Calculated volume per atom, shear modulus and bulk modulus of crystals of 5 elements

This page collects calculated volume per atom, shear modulus and bulk modulus for 9 crystals of 5 elements. The calculations were carried out in LAMMPS at the EAM level.

```
crystal,volume per atom (Å³),shear modulus (GPa),bulk modulus (GPa)
Fe2Co6Ni6PdPt (I4mm),11.48,61.01,175
Fe2Co6Ni6PdPt (I-42m),11.48,60.57,175
FeCoNi2PdPt3 (Pmm2),12.79,59.04,209
FeCoNi2Pd2Pt2 (Pmmm),12.86,56.24,202
Fe2CoNi2Pd2Pt (Pmmm),12.57,52.71,169
Fe3Co3Ni3Pd2Pt (Pm),12.10,51.13,158
Fe2Co2Ni2PdPt (R3m),12.12,50.94,163
Fe3Co3Ni3PdPt2 (Pm),11.87,49.34,174
Fe6CoNi2Pd2Pt (Cm),12.24,46.84,149
```

In general, the bulk modulus is higher where the shear modulus is higher. This does not hold for every pair. Fe2Co6Ni6PdPt (I4mm) has a higher shear modulus than FeCoNi2PdPt3 (61.01 GPa against 59.04 GPa), but a lower bulk modulus (175 GPa against 209 GPa). The highest bulk modulus in the table is found for FeCoNi2PdPt3 (209 GPa), the lowest for Fe6CoNi2Pd2Pt (149 GPa).